# Project table of films that contain magnesium with ionisation energy, electron affinity and band gap

What follows are 12 films that contain magnesium with their ionisation energy, electron affinity and band gap. Every value comes from our own r2SCAN calculations in VASP. Keep in mind that the geometries were taken from a PBE relaxation done beforehand.

```
crystal	crystal structure	film	ionisation energy (eV)	electron affinity (eV)	band gap (eV)
MgGeO3(100)	C2/m	11.6 Å	7.14	4.891	2.246
MgBe2Pb2S5(100)	C2/m	19.3 Å	5.56	4.836	0.720
Mg5CdO6(100)	C2/m	4.6 Å	3.78	3.466	0.310
Mg4ZnS5(100)	C2/m	10.6 Å	5.09	3.465	1.630
MgZnO2(11-20)	R3m	9.8 Å	5.77	3.453	2.320
MgPbO2(100)	P4/nmm	9.6 Å	5.14	3.341	1.798
Mg2Pb(111)	antifluorite	4.0 Å	3.63	3.293	0.339
CaMg2Bi2(11-20)	P-3m1	9.6 Å	4.32	3.288	1.031
Mg2SeS(11-20)	R3m	8.3 Å	6.55	3.046	3.501
MgTe(10-10)	wurtzite	4.0 Å	6.08	2.643	3.433
SrMg2N2(11-20)	P-3m1	7.3 Å	3.43	2.407	1.026
MgBe3O4(010)	Cm	7.1 Å	6.10	1.495	4.605
```

- The band gap and the ionisation energy mostly rise together here, with a few crystals out of step.
- For Mg4ZnS5(100) and MgBe2Pb2S5(100) the rule breaks down. The band gap is 1.630 eV for Mg4ZnS5(100) and 0.720 eV for MgBe2Pb2S5(100), while the ionisation energy is 5.09 eV for Mg4ZnS5(100) and 5.56 eV for MgBe2Pb2S5(100), so the ionisation energy of Mg4ZnS5(100) is lower.
- No crystal in the table has a band gap above that of MgBe3O4(010) (4.605 eV) or below that of Mg5CdO6(100) (0.310 eV).